Here the density, band gap, elastic constant C44 and shear modulus of 12 crystals that contain cadmium are shown. Each value was calculated in CP2K 2026.2, with LDA as the method. Measured band gaps are usually larger than those calculated with LDA. It should be kept in mind that slightly too small volumes, and hence slightly too high densities, are usually obtained with LDA.

| crystal | structure | density (g/cm³) | band gap (eV) | C44 (GPa) | shear modulus (GPa) |
|---|---|---|---|---|---|
| Cd2SeS | R-3m | 6.739 | 0.00 | 42.11 | 36.11 |
| Cd2TeS | R-3m | 6.950 | 0.00 | 36.62 | 28.94 |
| CdPbSeS | R3m | 7.650 | 0.37 | 19.88 | 21.95 |
| ZnCd2S3 | P3m1 | 4.773 | 1.02 | 18.82 | 21.94 |
| ZnCd2Se3 | P3m1 | 5.709 | 0.46 | 16.85 | 19.57 |
| AlGaCdTe4 | I-4 | 5.521 | 1.25 | 28.10 | 19.32 |
| Cd3HgS4 | P-43m | 5.646 | 0.46 | 26.41 | 17.75 |
| MgCdSeS | R3m | 4.107 | 1.43 | 14.64 | 17.43 |
| Cd2TeS | R3m | 5.550 | 0.00 | 13.02 | 15.89 |
| CdTe | R3m | 5.937 | 0.69 | 12.66 | 14.97 |
| CdO | zinc blende | 6.727 | 0.00 | 27.19 | 14.88 |
| HgCdTe2 | P3m1 | 6.984 | 0.00 | 11.86 | 14.26 |

The lowest shear modulus in this set, 14.26 GPa, belongs to HgCdTe2, and the highest shear modulus, 36.11 GPa, belongs to Cd2SeS. It can be seen that elastic constant C44 and shear modulus mostly rise together: the crystals with a higher elastic constant C44 usually have a higher shear modulus. Not all crystals follow the trend, as CdO and ZnCd2Se3 show. The elastic constant C44 is higher for CdO (27.19 GPa versus 16.85 GPa), but the shear modulus of CdO, 14.88 GPa, is lower than that of ZnCd2Se3, 19.57 GPa. Another exception is seen when AlGaCdTe4 is compared with CdPbSeS. Although the elastic constant C44 of AlGaCdTe4 is higher (28.10 GPa versus 19.88 GPa), the shear modulus of AlGaCdTe4 is lower, with 19.32 GPa against 21.95 GPa. If only the 7 crystals that contain sulfur are considered, a mean shear modulus of 22.86 GPa is obtained, compared with 16.60 GPa for the remaining crystals.